## Computed product of resistivity and mean free path, Drude plasma energy and density of states near the Fermi level for crystals of space group P6/mmm

The table below lists 6 crystals of space group P6/mmm with their product of resistivity and mean free path, Drude plasma energy and density of states near the Fermi level, all calculated with PBE in VASP 6.6.1. All geometries come from an earlier relaxation with PBEsol.

| crystal | resistivity × mean free path (×10⁻¹⁶ Ω m²) | Drude plasma energy (eV) | DOS within 0.2 eV of the Fermi level (states/eV per atom) |
|---|---|---|---|
| TaB2 | 5.696 | 9.2 | 0.32 |
| NbB2 | 6.046 | 8.5 | 0.33 |
| VB2 | 7.173 | 6.1 | 0.39 |
| HfB2 | 21.506 | 4.8 | 0.10 |
| ZrB2 | 22.726 | 4.5 | 0.10 |
| TiB2 | 22.679 | 3.6 | 0.13 |

There is a tendency for the product of resistivity and mean free path to be smaller where the density of states near the Fermi level is higher. The trend breaks for VB2 and TaB2. Although VB2 has the higher density of states near the Fermi level of the two (0.39 states/eV per atom and 0.32 states/eV per atom), its product of resistivity and mean free path is larger, at 7.173 ×10⁻¹⁶ Ω m² against 5.696 ×10⁻¹⁶ Ω m².